**Films with (100) faces that contain oxygen and their minimum direct gap, electron affinity and surface energy**

For each of 10 films with (100) faces that contain oxygen, the minimum direct gap, electron affinity and surface energy were calculated using PBE as implemented in Quantum ESPRESSO, and the results are collected in the following table.

| crystal | crystal structure | film | minimum direct gap (eV) | electron affinity (eV) | surface energy (J/m²) |
|---|---|---|---|---|---|
| TiGeO4(100) | Cmmm | 6.5 Å | 2.46 | 5.33 | 0.306 |
| CsLiTeO4(100) | I-4 | 9.1 Å | 2.70 | 4.04 | 0.238 |
| HfTiO4(100) | I-4m2 | 5.9 Å | 2.80 | 4.05 | 0.728 |
| SrZrO3(100) | Pnma | 8.8 Å | 3.56 | 2.20 | 1.092 |
| YTaO4(100) | I-4m2 | 8.0 Å | 3.99 | 2.95 | 0.594 |
| TiSnO4(100) | Cmmm | 10.0 Å | 1.04 | 6.46 | 1.027 |
| TiO2(100) | Pbcn | 6.9 Å | 2.53 | 5.28 | 1.048 |
| Na6PbO5(100) | I4mm | 7.8 Å | 0.19 | 3.55 | 0.770 |
| ZrTiO4(100) | Pmn2_1 | 7.9 Å | 3.79 | 3.54 | 0.408 |
| SiO2(100) | P4_12_12 | 12.7 Å | 2.42 | 4.53 | 1.896 |

In most cases, a crystal whose minimum direct gap is larger has an electron affinity that is smaller. A comparison of TiO2(100) and Na6PbO5(100) runs against this tendency. TiO2(100) has the larger minimum direct gap of the two (2.53 eV against 0.19 eV), while its electron affinity (5.28 eV) is larger than that of Na6PbO5(100) (3.55 eV).